# Worked example with crystals that contain germanium: shear modulus and bulk modulus

The table below lists the shear modulus and bulk modulus of 8 crystals that contain germanium, all calculated with PET-OMAD-S in UPET 0.3.1.

```
crystal     structure  shear modulus (GPa)  bulk modulus (GPa)
Al3Ru4Ge        Im-3m                104.2              210.76
W2Ge3          I4/mmm                 81.6              197.81
SiGe4SnC6          Cm                128.6              172.42
V12CdHgGe2       Fm-3                 54.6              169.29
Si3Ge11           R3m                 42.2               69.27
Sc2GeSeS3        Imm2                 39.3               64.51
ZnAg2GeTe4        I-4                 16.4               46.67
GeO2         P4_12_12                 22.9               19.37
```

As a general pattern, the bulk modulus tends to be higher where the shear modulus is higher. Some crystals may not follow it. Looking closely, SiGe4SnC6 and Al3Ru4Ge do not fit the pattern. The shear modulus is 128.6 GPa for SiGe4SnC6 and 104.2 GPa for Al3Ru4Ge, while the bulk modulus is 172.42 GPa for SiGe4SnC6 and 210.76 GPa for Al3Ru4Ge, so the bulk modulus of SiGe4SnC6 is lower. A quick scan shows that the shear modulus ranges from 16.4 GPa for ZnAg2GeTe4 up to 128.6 GPa for SiGe4SnC6.